# Density and volume per atom of crystals of space group P6/mmm

The table below lists the density and volume per atom of 10 crystals of space group P6/mmm, calculated with rSCAN in VASP. Keep in mind that the mean atomic mass comes from the formula alone, not from the calculations.

| crystal | mean atomic mass (u) | density (g/cm³) | volume per atom (Å³) |
|---|---|---|---|
| BaPt5 | 185.46 | 15.85 | 19.4 |
| SrPt5 | 177.17 | 15.70 | 18.7 |
| LaPd5 | 111.83 | 10.08 | 18.4 |
| YRh5 | 100.58 | 10.04 | 16.6 |
| LaCu5 | 76.11 | 8.11 | 15.6 |
| YNi5 | 63.73 | 8.03 | 13.2 |
| LaFe3Si2 | 60.44 | 6.52 | 15.4 |
| YGa2 | 76.12 | 6.08 | 20.8 |
| YB2 | 36.84 | 5.07 | 12.1 |
| TiB2 | 23.16 | 4.53 | 8.5 |

As a rule, the mean atomic mass tends to be higher where the volume per atom is larger. Against the tendency, the mean atomic mass of YGa2 is lower than that of SrPt5 (76.12 u against 177.17 u), even though YGa2 has the larger volume per atom (20.8 Å³ against 18.7 Å³).